Calculated defect formation energy, outward shift of the neighbours and maximum shift of a host atom of point defects in crystals that contain copper

The table below lists the defect formation energy, outward shift of the neighbours and maximum shift of a host atom of 10 point defects in crystals that contain copper. All values were calculated with r2SCAN in the unnamed plane-wave code.

| crystal | crystal structure | defect | defect formation energy (eV) | mean outward shift of neighbours (Å) | max. shift of a host atom (Å) |
|---|---|---|---|---|---|
| ZnCuS2 | P3m1 | Zn-on-Cu antisite, +2% biaxial strain in the (0001) plane, cell of 36 atoms | −1.429 | 0.060 | 0.1 |
| Li4CuAgBi2 | R3m | Ag-on-Cu antisite, cell of 32 atoms | −0.264 | 0.074 | 0.1 |
| CuIrGeS4 | Imma | Ir-on-Ge antisite, cell of 28 atoms | 0.131 | −0.051 | 0.1 |
| Cu2AgSn | P2_1/m | Ag vacancy, cell of 31 atoms | 0.293 | −0.050 | 0.2 |
| Al2Cu | Cmcm | Al vacancy (next to 8 Al and 4 Cu), cell of 35 atoms | 0.498 | −0.048 | 0.2 |
| CoCuSn2 | P-3m1 | Sn-on-Cu antisite, cell of 36 atoms | 0.659 | 0.129 | 0.2 |
| AlGaCu2Se4 | I-4 | Ga-on-Al antisite, cell of 40 atoms | 0.711 | 0.022 | 0.0 |
| Ba2CuHgS4 | P4/mmm | Hg vacancy, cell of 31 atoms | 1.565 | 0.326 | 0.6 |
| GaCuHg2Se4 | I-42m | Cu-on-Ga antisite, cell of 32 atoms | 1.607 | −0.041 | 0.1 |
| CuAgBr2 | P-4m2 | Br vacancy, cell of 31 atoms | 2.185 | −1.005 | 1.3 |

The outward shift of the neighbours is largest for the Hg vacancy in Ba2CuHgS4 (0.326 Å) and smallest for the Br vacancy in CuAgBr2 (−1.005 Å). Knowing the outward shift of the neighbours of a crystal in this table tells you little about its defect formation energy. The mean outward shift of the neighbours is −0.327 Å for the 3 crystals that contain silver and 0.057 Å for all others.

The defects are neutral, and their energies are for atoms exchanged with the pure elements.